We calculated the bulk modulus, density and Young's modulus of 12 crystals of two elements. The method was SevenNet-0, and the program was SevenNet.

| crystal | bulk modulus (GPa) | density (g/cm³) | Young's modulus (GPa) |
|---|---|---|---|
| TiPt3 (Cu3Au type) | 234.8 | 17.019 | 158.59 |
| YIr (CsCl type) | 125.0 | 11.491 | 83.27 |
| SiO2 (Pna2_1) | 19.8 | 2.132 | 64.30 |
| Hf2P (P-62m) | 145.2 | 11.909 | 140.34 |
| V5Ir (Cmmm) | 244.3 | 9.100 | 132.89 |
| ZnS (zinc blende) | 71.5 | 3.996 | 82.80 |
| Si7Sn3 (Imm2) | 64.8 | 3.809 | 73.57 |
| HfSe2 (P2_1/c) | 58.2 | 7.976 | 68.51 |
| HfN (WC type) | 249.3 | 13.335 | 279.29 |
| CdSe (wurtzite) | 44.4 | 5.301 | 33.88 |
| ZrMn2 (cubic Laves) | 173.0 | 7.674 | 48.63 |
| TaW3 (P2/m) | 281.7 | 18.282 | 129.59 |

The table shows a trend. When the density is higher, the bulk modulus is mostly higher too. Among the departures from this tendency is YIr. Its density of 11.491 g/cm³ exceeds the 7.674 g/cm³ of ZrMn2, whereas its bulk modulus (125.0 GPa) is lower than the 173.0 GPa found for ZrMn2.

The same happens with Hf2P and V5Ir. Here Hf2P has the higher density (11.909 g/cm³, while V5Ir has 9.100 g/cm³). Still, Hf2P has the lower bulk modulus: 145.2 GPa against 244.3 GPa. The bulk modulus ranges from 19.8 GPa for SiO2 to 281.7 GPa for TaW3.